# Computed formation energy and band gap for a set of crystals of space group Amm2

Listed below are 8 crystals of space group Amm2 and their formation energy and band gap, each computed in VASP 6.6.1 with PW91.

| crystal | formation energy (eV/atom) | band gap (eV) |
|---|---|---|
| Ge7C | 0.324 | 0.00 |
| Sn7C | 0.423 | 0.00 |
| TiSnPb2O6 | -1.953 | 1.73 |
| Pb7C | 0.513 | 0.00 |
| ZrTiPb2O6 | -2.500 | 2.23 |
| NbWSi3Ge | -0.272 | 0.00 |
| HfTiPb2O6 | -2.540 | 2.22 |
| BaTiO3 | -3.209 | 2.24 |

The formation energies roughly run against the band gaps, with the lower formation energies found mostly among the crystals of larger band gap. Compare ZrTiPb2O6 and HfTiPb2O6: the band gap is larger for ZrTiPb2O6 (2.23 eV against 2.22 eV), whereas the formation energy of ZrTiPb2O6 is higher (-2.500 eV/atom against -2.540 eV/atom). This does not follow the tendency.